We collect here the distance to the site's neighbours, change in volume per atom and maximum gap near the Fermi level of 9 point defects in crystals that contain lanthanum. PBEsol calculations in Quantum ESPRESSO provide every value.

```
crystal    crystal structure                      defect  mean distance to neighbours (Å)  change in volume (%)  max. gap near the Fermi level (eV)
LaAuO2              P6_3/mmc                      25% Cd                           2.3528                 −3.38                                1.66
KLaTi2O6                Pmm2   H-doped, cell of 40 atoms                           2.0225                 −0.04                                2.01
La2Y2N3F3                 Pm                    12.5% Sr                           2.6049                  0.00                                1.18
LaCrO3                  R-3c  Ba-doped, cell of 40 atoms                           2.7464                  0.16                                1.25
La3ScO6                 Amm2                     8.33% F                           2.6873                  1.15                                3.41
LaYO3                  P-3m1                     16.7% N                           2.2621                  1.30                                3.36
LaTeCl                P4/nmm                    12.5% Ba                           3.2849                  1.72                                0.59
LaCuSeO               P4/nmm                      25% Sr                           2.4270                  2.79                                1.64
La2O3                  P-3m1                    5.56% Si                           2.9399                  4.69                                1.02
```

Of all entries, La3ScO6 with 8.33% F shows the largest maximum gap near the Fermi level (3.41 eV), while LaTeCl with 12.5% Ba shows the smallest (0.59 eV). The maximum gap near the Fermi level and the distance to the site's neighbours mostly move in opposite directions in this table. La3ScO6 with 8.33% F and LaAuO2 with 25% Cd run against this trend: La3ScO6 with 8.33% F has the larger maximum gap near the Fermi level (3.41 eV against 1.66 eV), yet its distance to the site's neighbours is larger, 2.6873 Å against 2.3528 Å.